Listed below are 11 point defects in crystals that contain tin together with their gap between filled and empty levels and maximum shift of a host atom. These values were obtained from calculations with r2SCAN performed in VASP 6.6.1.

```
crystal     crystal structure                                                     defect  gap between filled and empty levels (eV)  max. shift of a host atom (Å)
SnC               zinc blende                         C-on-Sn antisite, cell of 32 atoms                                      0.56                           0.47
Si3Ge2SnN8                 Pm                 Ge vacancy (site 2 of 2), cell of 27 atoms                                      0.08                           0.41
HfGe2SnO8                 I-4          Hf-on-Ge antisite (site 1 of 2), cell of 24 atoms                                      3.48                           0.39
Si2GeSnO8                Immm  O vacancy (next to 1 Ge, 1 Si and 1 Sn), cell of 35 atoms                                      2.72                           0.36
NaSnSb                 P6_3mc                          Cu interstitial, cell of 25 atoms                                      0.00                           0.29
Hf2SiSnO8                Cmm2          Si-on-Hf antisite (site 1 of 2), cell of 24 atoms                                      2.95                           0.26
Si7Sn                   P-43m         Sn-on-Si antisite (next to 4 Si), cell of 32 atoms                                      0.37                           0.18
HfSn3O8                  Pmmm                  O vacancy (site 2 of 4), cell of 23 atoms                                      1.26                           0.08
Si3Sn                     R3m                          Cu interstitial, cell of 29 atoms                                      0.00                           0.04
Si5Ge6Sn                   Pm          Si-on-Ge antisite (site 6 of 6), cell of 24 atoms                                      0.53                           0.03
Ba2ZrSnO6               Fm-3m                        Sn-on-Zr antisite, cell of 40 atoms                                      3.55                           0.02
```

The largest maximum shift of a host atom in the table was found for the C-on-Sn antisite in SnC (0.47 Å), the smallest for the Sn-on-Zr antisite in Ba2ZrSnO6 (0.02 Å). The values in the table gave no indication that the maximum shift of a host atom depended on the gap between filled and empty levels in a systematic way.